## Crystals that contain selenium: calculated effective electron mass, minimum direct gap and refractive index

For 6 crystals that contain selenium, the effective electron mass, minimum direct gap and refractive index were determined by calculation. The method was EV93 and the code was VASP. The calculations employ structures relaxed in advance with r2SCAN.

| crystal | electron mass (mₑ) | minimum direct gap (eV) | long-wavelength refractive index |
|---|---|---|---|
| Al2GeSe (I-42d) | 0.395 | 1.79 | 3.095 |
| MgGa2Se4 (I-42m) | 0.200 | 1.79 | 2.424 |
| Sr2Cu2SeSF2 (P4mm) | 0.371 | 1.89 | 2.296 |
| MgAl2Se4 (I-42m) | 0.244 | 2.78 | 2.236 |
| Mg2CdSeS2 (Cmc2_1) | 0.277 | 3.13 | 2.087 |
| Sr2Li2SeSF2 (P4mm) | 0.567 | 3.89 | 1.932 |

The 3 crystals that contain sulfur have a mean minimum direct gap of 2.97 eV, compared with 2.12 eV for the remainder. A larger minimum direct gap is, for the most part, accompanied by a lower refractive index.